### Crystals that contain aluminium compared by shear modulus, transverse speed of sound and Poisson's ratio

Using SevenNet-l3i5 in SevenNet 0.13.0, we obtained the shear modulus, transverse speed of sound and Poisson's ratio of 13 crystals that contain aluminium. The table shows them.

\begin{tabular}{lrrr}
\hline
crystal & shear modulus (GPa) & transverse speed of sound (km/s) & Poisson's ratio \\
\hline
AlCu2Rh (P4/mmm) & 46 & 2.37 & 0.37 \\
AlInO3 (C2/m) & 61 & 3.45 & 0.31 \\
AlIn3Bi4 (P-43m) & 9 & 1.17 & 0.38 \\
BaAl2 (cubic Laves) & 18 & 2.10 & 0.33 \\
Al6NiRh3IrRu (Fmmm) & 56 & 2.58 & 0.37 \\
Al2BiP (R-3m) & 25 & 2.08 & 0.34 \\
TiAlRu2 (Heusler) & 48 & 2.43 & 0.38 \\
AlInSe3 (R32) & 18 & 1.85 & 0.37 \\
LuAl4In3O12 (R3) & 91 & 3.76 & 0.26 \\
Al5CuPt (Cm) & 31 & 2.24 & 0.38 \\
Sc2AlGa3N6 (C2/m) & 91 & 4.05 & 0.30 \\
BaAl4Si3 (P4/mmm) & 8 & 1.57 & 0.40 \\
Sc4AlGa3In2N10 (Cm) & 81 & 3.70 & 0.32 \\
\hline
\end{tabular}

Poisson's ratio and shear modulus mostly run in opposite directions. A higher Poisson's ratio usually comes with a lower shear modulus. Compare TiAlRu2 with BaAl2. The Poisson's ratio of TiAlRu2 is higher, at 0.38 against 0.33. But its shear modulus is higher, at 48 GPa against 18 GPa. Al5CuPt and AlInSe3 also break the trend. Al5CuPt has the higher Poisson's ratio (0.38 vs. 0.37), yet its shear modulus is higher than that of AlInSe3 (31 GPa vs. 18 GPa). The highest Poisson's ratio in the table belongs to BaAl4Si3 (0.40). The lowest Poisson's ratio belongs to LuAl4In3O12 (0.26).